Band gap, surface energy and ionisation energy of films that contain bromine

For 8 films that contain bromine, we calculated the band gap, surface energy and ionisation energy with PBE, using CP2K. The results are collected in the following table.

| crystal | crystal structure | film | band gap (eV) | surface energy (J/m²) | ionisation energy (eV) |
|---|---|---|---|---|---|
| CuAgBr2(11-20) | R3m | 4.2 Å | 1.2 | 0.0 | 5.00 |
| MoSBr(001) | F-43m | 15.1 Å | 0.5 | 0.3 | 5.01 |
| PbSbBrO2(100) | I4mm | 5.9 Å | 1.1 | 0.5 | 5.24 |
| Cs2BrCl(10-10) | R-3m | 5.9 Å | 3.9 | 0.2 | 5.28 |
| Ag3BrCl2(100) | Immm | 8.0 Å | 1.2 | 0.3 | 5.81 |
| K2BrCl(11-20) | R-3m | 4.6 Å | 4.2 | 0.2 | 5.88 |
| SrBiBrO2(100) | Cmcm | 11.7 Å | 1.4 | 0.8 | 5.91 |
| Na2BrF(110) | P4/mmm | 14.0 Å | 4.3 | -0.1 | 6.41 |

Crystals with a larger band gap mostly have a higher ionisation energy as well. CuAgBr2(11-20) and PbSbBrO2(100) go against this tendency. With a band gap of 1.2 eV, CuAgBr2(11-20) is above PbSbBrO2(100) (1.1 eV), while the ionisation energy of CuAgBr2(11-20), 5.00 eV, is lower than that of PbSbBrO2(100), 5.24 eV. Of all crystals here, CuAgBr2(11-20) comes out with the lowest ionisation energy, 5.00 eV. At the other end is Na2BrF(110), with 6.41 eV.